# Table of surface energy, density of states near the Fermi level, maximum atomic spin moment and work function for films with (0001) faces

For 7 films with (0001) faces, the surface energy, density of states near the Fermi level, maximum atomic spin moment and work function were calculated with PBE. The program used was SIESTA. The table below shows the results.

| crystal | crystal structure | film | surface energy (J/m²) | DOS within 0.2 eV of the Fermi level (states/eV per atom) | max. spin moment of an atom (μB) | work function (eV) |
|---|---|---|---|---|---|---|
| Fe4CoNi2(0001) | R-3m | 17.2 Å | 2.47 | 1.02 | 3.1 | 3.443 |
| Ni(0001) | hcp | 14.3 Å | 2.28 | 2.05 | 0.7 | 4.772 |
| Co3Ir(0001) | P6_3/mmc | 6.2 Å | 2.52 | 1.30 | 1.7 | 4.803 |
| Mn3Ge(0001) | P6_3/mmc | 8.3 Å | 1.96 | 1.13 | 2.8 | 4.340 |
| FeCo2(0001) | CdI2 type | 6.2 Å | 2.52 | 1.10 | 2.5 | 4.587 |
| NiIr2(0001) | CdI2 type | 12.8 Å | 2.35 | 1.45 | 0.5 | 5.511 |
| Fe3Co2(0001) | R-3m | 8.2 Å | 2.91 | 0.85 | 2.7 | 3.938 |

Crystals with a larger work function mostly have a higher density of states near the Fermi level as well. This is a tendency, not a strict rule. Compare Co3Ir(0001) and Ni(0001). Co3Ir(0001) has the larger work function, 4.803 eV against 4.772 eV. Its density of states near the Fermi level, however, is lower: 1.30 states/eV per atom against 2.05 states/eV per atom.

The work function of Ni(0001) is 4.772 eV and that of Co3Ir(0001) is 4.803 eV, almost the same. Their densities of states near the Fermi level, 2.05 states/eV per atom and 1.30 states/eV per atom, differ clearly. Among these crystals, the density of states near the Fermi level ranges from 0.85 states/eV per atom for Fe3Co2(0001) to 2.05 states/eV per atom for Ni(0001).